Using SIESTA 5.4.2 with LDA, the minimum optical phonon frequency and lattice parameter a were calculated for 16 crystals of space group Pm-3m. The table below shows what came out. The mean atomic mass is not a result of the calculations. It follows directly from the chemical formula.

| crystal | min. optical phonon at Γ (cm⁻¹) | a (Å) | mean atomic mass (u) |
|---|---|---|---|
| ScGe4Sn3 | -59 | 5.6511 | 86.45 |
| Mg3SbH3 | -402 | 5.1810 | 28.24 |
| Ca3SnS | 52 | 5.1714 | 54.20 |
| Pb3SbN | -149 | 5.0194 | 151.47 |
| Mg3AsH3 | -265 | 4.8717 | 21.55 |
| Ca3SeC | -33 | 4.8216 | 42.24 |
| Ca3CS | -107 | 4.7779 | 32.86 |
| Mg3PH3 | -232 | 4.7630 | 15.27 |
| SrCd3O4 | 100 | 4.7591 | 61.11 |
| Ca3SnO | 121 | 4.7100 | 50.99 |
| Cd3HgO4 | 74 | 4.6852 | 75.23 |
| CaCd3O4 | 102 | 4.6631 | 55.16 |
| ZrIn3N4 | 119 | 4.6490 | 61.46 |
| Mg3H3N | 187 | 4.1814 | 12.85 |
| YRh3C | 109 | 4.1020 | 81.93 |
| Ti3AlN | 181 | 4.0595 | 36.92 |

There is a tendency in the table: where the lattice parameter a is larger, the minimum optical phonon frequency is usually lower. It is a tendency, not a strict law, so some crystals may not follow it. One exception is given by Ca3SnS and Mg3PH3, with values of lattice parameter a of 5.1714 Å and 4.7630 Å and values of minimum optical phonon frequency of 52 cm⁻¹ and -232 cm⁻¹. Here the crystal with the larger lattice parameter a, Ca3SnS, has the higher minimum optical phonon frequency. If we pick out the 4 crystals that contain magnesium, their mean minimum optical phonon frequency comes to -178 cm⁻¹. The others have a mean minimum optical phonon frequency of 42 cm⁻¹.

Let us look at the signs in the table. A frequency with a minus sign is an imaginary frequency, and its presence means that this form of the structure is not stable.